### Crystals of space group P-6m2 and their calculated density and density of states near the Fermi level

The following table holds calculated values. It gives the density and density of states near the Fermi level for 12 crystals of space group P-6m2. The calculations used r2SCAN in VASP 6.6.1. The formula of each crystal gives its mean atomic mass. No calculation is involved in that value.

| crystal | mean atomic mass (u) | density (g/cm³) | DOS within 0.2 eV of the Fermi level (states/eV per atom) |
|---|---|---|---|
| WMoC2 | 75.95 | 12.103 | 0.2 |
| Ta4WN5 | 97.77 | 15.165 | 0.2 |
| Pt4Si3Ge3 | 108.25 | 10.680 | 0.3 |
| HfTaN2 | 96.86 | 14.584 | 0.3 |
| TiMo2N3 | 46.96 | 7.833 | 0.3 |
| TaNb2CN2 | 67.80 | 10.185 | 0.4 |
| ScZrInC | 65.75 | 5.908 | 0.5 |
| Ni4GeSn | 71.02 | 9.343 | 0.6 |
| Ti4AlCoN2 | 38.17 | 5.148 | 0.7 |
| ZrTi5 | 55.09 | 5.000 | 0.9 |
| La2Y2Si3 | 77.13 | 4.043 | 1.0 |
| V4P2O | 40.24 | 5.157 | 1.1 |

As a rule, a higher density goes with a lower density of states near the Fermi level in this table. Compare TaNb2CN2 with TiMo2N3. The density is higher for TaNb2CN2 (10.185 g/cm³ against 7.833 g/cm³). The density of states near the Fermi level is higher for TaNb2CN2 (0.4 states/eV per atom against 0.3 states/eV per atom). This runs against the tendency. Another counterexample involves V4P2O and ZrTi5. Of the two, V4P2O has the higher density: 5.157 g/cm³, while ZrTi5 has 5.000 g/cm³. Still, V4P2O has a density of states near the Fermi level of 1.1 states/eV per atom, which is higher than the 0.9 states/eV per atom of ZrTi5.